## The change in volume per atom and maximum gap near the Fermi level of cadmium-doped crystals

For 8 cadmium-doped crystals, the table shows the change in volume per atom and maximum gap near the Fermi level. These were obtained from rVV10 calculations in the unnamed plane-wave code.

| crystal | crystal structure | defect | change in volume (%) | max. gap near the Fermi level (eV) |
|---|---|---|---|---|
| SrBi2O4 | C2/m | Cd-doped, cell of 28 atoms | -1.1 | 1.6 |
| As2S3 | P2_1/c | Cd-doped, cell of 40 atoms | -0.1 | 1.1 |
| GeSb4Te7 | P-3m1 | Cd-doped, cell of 48 atoms | -0.9 | 0.3 |
| GeBi2Te4 | R-3m | Cd-doped, cell of 28 atoms | -1.4 | 0.6 |
| MoO3 | P2_1/m | Cd-doped, cell of 32 atoms | 1.8 | 1.1 |
| Al2GaTe3 | C2/m | Cd-doped, cell of 36 atoms | 0.2 | 0.7 |
| HgCN2 | P2_1/c | Cd-doped, cell of 32 atoms | -2.0 | 1.6 |
| ZrS2 | CdI2 type | Cd-doped, cell of 27 atoms | -2.1 | 0.9 |

The maximum gap near the Fermi level averages 0.5 eV over the 3 crystals that contain tellurium. Over the rest it averages 1.3 eV. No clear link between the maximum gap near the Fermi level and the change in volume per atom can be seen here.